Minimum direct gap, electron affinity and ionisation energy in a set of films with (001) faces

Here we look at 7 films with (001) faces. Their minimum direct gap, electron affinity and ionisation energy were calculated with HSE06@PBE, using GPAW 26.7.0, and are given in the table. Before these calculations, the crystal structures had been relaxed with r2SCAN.

| crystal | crystal structure | film | minimum direct gap (eV) | electron affinity (eV) | ionisation energy (eV) |
|---|---|---|---|---|---|
| NaH(001) | rock salt | 7.2 Å | 5.229 | 0.814 | 4.9 |
| Y2HfO5(001) | Cmcm | 5.4 Å | 4.172 | 1.261 | 5.2 |
| Na2Be2O3(001) | P2_1/c | 4.9 Å | 4.598 | 1.531 | 6.0 |
| Si(001) | diamond | 5.4 Å, H-capped | 2.745 | 3.059 | 5.8 |
| Pb4TeSe2S(001) | C2/m | 14.2 Å | 1.714 | 3.993 | 5.6 |
| SiGeO4(001) | C2 | 12.7 Å | 5.062 | 4.380 | 9.4 |
| GeO2(001) | P4_12_12 | 18.0 Å | 4.119 | 5.286 | 9.4 |

Crystals with a higher ionisation energy mostly also have a larger electron affinity. One case that goes against this is Na2Be2O3(001) compared with Pb4TeSe2S(001). With an ionisation energy of 6.0 eV against 5.6 eV, Na2Be2O3(001) has the higher ionisation energy, but its electron affinity of 1.531 eV is smaller than the 3.993 eV of Pb4TeSe2S(001). Of all the crystals in the table, GeO2(001) has the largest electron affinity (5.286 eV) and NaH(001) the smallest (0.814 eV).